The table below lists lattice parameter a, electronic permittivity, bulk modulus and effective electron mass for 6 crystals of space group Fm-3m that contain oxygen, all calculated with PBE in VASP 6.6.1.

```
crystal,a (Å),electronic relative permittivity,bulk modulus (GPa),electron mass (mₑ)
K2NbSbO6,8.0393,4.9,163,0.338
BaSrZr2O6,8.4028,4.7,151,0.509
Sr2TiPbO6,8.2149,5.7,138,0.373
Sr2HfPbO6,8.4099,4.8,136,0.310
Ba2TiPbO6,8.3680,6.3,131,0.359
Ba2ZrPbO6,8.5722,5.3,126,0.360
```

In most cases the crystal with the larger lattice parameter a has the lower bulk modulus. BaSrZr2O6 and Sr2TiPbO6 don't fit this. The lattice parameter a of BaSrZr2O6 is larger (8.4028 Å vs. 8.2149 Å), but its bulk modulus of 151 GPa is higher than the 138 GPa of Sr2TiPbO6. Ba2ZrPbO6 comes out with the largest lattice parameter a, 8.5722 Å. The smallest lattice parameter a belongs to K2NbSbO6, at 8.0393 Å.